Surface energy and mean nearest-neighbour distance for a set of films with (010) faces

Here 13 films with (010) faces are compared by their surface energy and mean nearest-neighbour distance, each value calculated with PBE as implemented in VASP.

| crystal | crystal structure | film | surface energy (J/m²) | mean nearest-neighbour distance (Å) |
|---|---|---|---|---|
| MgZnO2(010) | Pmc2_1 | 17.0 Å | 0.914 | 1.96 |
| ZrHfNbN3(010) | Imm2 | 4.5 Å | 1.355 | 2.21 |
| Zr2HfCN2(010) | Immm | 4.6 Å | 1.596 | 2.22 |
| NiGe(010) | Pnma | 6.9 Å | 1.401 | 2.35 |
| BeAl2Ni3(010) | Cmmm | 12.0 Å | 1.436 | 2.35 |
| YNi(010) | Pnma | 4.1 Å | 1.205 | 2.50 |
| VW2Si4Ge2(010) | Fmmm | 8.0 Å | 1.885 | 2.54 |
| Al2InSb2As(010) | Cm | 6.6 Å | 0.514 | 2.58 |
| WMo3(010) | Cmmm | 8.9 Å | 2.944 | 2.67 |
| NbW(010) | Cmmm | 11.4 Å | 2.652 | 2.76 |
| TaNbSb2(010) | Imm2 | 5.6 Å | 1.536 | 2.82 |
| BiSb(010) | P2_1/m | 11.2 Å | 0.359 | 2.91 |
| Mg5Cd(010) | C2/m | 9.5 Å | 0.730 | 3.08 |

Comparing surface energy with mean nearest-neighbour distance row by row, no consistent pattern appears. If only the 3 crystals that contain tungsten are taken, the mean surface energy is 2.494 J/m². Without them it is 1.105 J/m². Reading down the column, WMo3(010) has the highest surface energy, 2.944 J/m², and BiSb(010) the lowest, 0.359 J/m².